The following table gives calculated surface energy, work function and maximum atomic spin moment for 9 films that contain iron. The calculations used PBEsol as implemented in VASP.

```
crystal         crystal structure   film  surface energy (J/m²)  work function (eV)  max. spin moment of an atom (μB)
MnFe2Ni9(0001)              P-3m1  6.1 Å                    2.4                 5.1                             3.067
Fe3Ni2Pt(100)                C2/m  3.8 Å                    2.6                 4.3                             2.980
Fe2CoNi(110)               P4/mmm  6.1 Å                    2.3                 4.9                             2.875
FeCo2Ge(110)              Heusler  6.0 Å                    1.9                 4.8                             2.865
ZnFeNi2(110)                 Pmmm  6.1 Å                    2.0                 4.9                             2.835
FeCo(010)                  P2_1/m  7.9 Å                    2.7                 4.9                             2.746
Fe2AsI(11-20)               P-6m2  5.6 Å                    0.6                 5.0                             2.600
Fe3NiSi2(010)                Amm2  7.8 Å                    1.8                 4.8                             2.133
FeGe2(101)                 I4/mcm  3.7 Å                    1.3                 4.5                             1.677
```

- Of all entries, the largest maximum atomic spin moment belongs to MnFe2Ni9(0001) (3.067 μB) and the smallest maximum atomic spin moment to FeGe2(101) (1.677 μB).
- The maximum atomic spin moment and the surface energy tend to rise together in this table.
- Fe2CoNi(110) has a larger maximum atomic spin moment than FeCo(010) (2.875 μB against 2.746 μB), yet its surface energy is lower, at 2.3 J/m² against 2.7 J/m².